### Calculated shear modulus and formation energy for crystals of three elements

What follows is a table of shear modulus and formation energy for 12 crystals of three elements, all of it calculated with PET-OMat-S in UPET 0.3.1.

| crystal | structure | shear modulus (GPa) | formation energy (eV/atom) |
|---|---|---|---|
| Co2Ni3Ru3 | P-4m2 | 101.5 | 0.13 |
| AlRu2Mo3 | P4/mmm | 90.4 | -0.03 |
| Mn2FeNi5 | Pmmm | 71.4 | -0.08 |
| Ni3Ag2P | R-3m | 54.8 | -0.11 |
| Zn2NiCu | Pmmm | 41.1 | -0.17 |
| TaAl10Re | P312 | 89.5 | -0.19 |
| Ta3Nb4Ru7 | P4mm | 67.0 | -0.24 |
| Nb3Al7Ru2 | Fmmm | 38.4 | -0.26 |
| Al2NiCu | Imm2 | 74.3 | -0.32 |
| GdGa2Fe | Cmmm | 38.1 | -0.41 |
| KMgP | P4/nmm | 20.4 | -0.66 |
| Sc2BiP | P6_3/mmc | 30.5 | -1.08 |

Crystals with a higher formation energy mostly turn out to have a higher shear modulus as well. The tendency does not hold for Zn2NiCu compared with Al2NiCu. Although the formation energy of Zn2NiCu is higher (-0.17 eV/atom against -0.32 eV/atom), its shear modulus, 41.1 GPa, is lower than the 74.3 GPa of Al2NiCu. A second exception involves Mn2FeNi5 and TaAl10Re: Mn2FeNi5 has the higher formation energy (-0.08 eV/atom against -0.19 eV/atom), yet its shear modulus of 71.4 GPa is lower than the 89.5 GPa of TaAl10Re.